The band gaps of crystals that contain boron

In this example, VASP 6.6.1 and HSE06 were used to calculate the band gaps for 7 crystals that contain boron, and the results are collected in the table below. These calculations start from structures that had already been relaxed with rev-vdW-DF2. The mean atomic mass in the table is not a calculated result. It follows directly from the chemical formula.

```
crystal	structure	band gap (eV)	mean atomic mass (u)
AlBSb2	C2/m	0.000	70.3
B2PN	P-6m2	0.000	16.7
BSbN2	P-6m2	0.000	40.1
BN	zinc blende	5.809	12.4
InBN2	P3m1	0.869	38.4
AlB2N3	P6_3/mcm	4.260	15.1
AlBN2	Cmm2	3.517	16.5
```

Next, compare mean atomic mass and band gap. In this table, a higher mean atomic mass usually goes along with a smaller band gap. Exceptions do occur, such as InBN2 compared with B2PN. With 38.4 u against 16.7 u, InBN2 has the higher mean atomic mass, but its band gap (0.869 eV) is larger than that of B2PN (0.000 eV).